## Maximum gap near the Fermi level and defect formation energy across point defects in crystals that contain magnesium

For 9 point defects in crystals that contain magnesium, the table gives the maximum gap near the Fermi level and defect formation energy as calculated with PBEsol in VASP.

| crystal | crystal structure | defect | max. gap near the Fermi level (eV) | defect formation energy (eV) |
|---|---|---|---|---|
| MgZnO2 | R-3m | Mg vacancy, cell of 27 atoms | 2.67 | 7.233 |
| Mg6SO5 | P2/m | O vacancy (site 2 of 3), cell of 23 atoms | 2.30 | 6.673 |
| MgZnSn2O6 | R3 | Sn-on-Mg antisite, cell of 40 atoms | 1.43 | 4.793 |
| MgZn2O3 | Pmm2 | O vacancy (site 2 of 4), cell of 23 atoms | 1.45 | 4.305 |
| Mg2SiSnN4 | I-4 | Sn-on-Si antisite, cell of 32 atoms | 1.98 | 3.790 |
| MgCdI4 | – | I vacancy (next to 2 Cd and 1 Mg), sheet, cell of 35 atoms | 2.32 | 2.710 |
| MgZr2PbS6 | Pmm2 | Pb interstitial, cell of 31 atoms | 0.79 | 0.234 |
| MgCdTe2 | R3m | Mg-on-Cd antisite, cell of 28 atoms | 1.43 | -0.890 |
| Mg2ZnO3 | Pmmm | Mg-on-Zn antisite, cell of 48 atoms | 2.53 | -2.867 |

There is no clear link between defect formation energy and maximum gap near the Fermi level here. The largest maximum gap near the Fermi level belongs to the Mg vacancy in MgZnO2 at 2.67 eV, the smallest maximum gap near the Fermi level to the Pb interstitial in MgZr2PbS6 at 0.79 eV. Each defect is neutral, and its energy counts atoms as exchanged with the pure elements.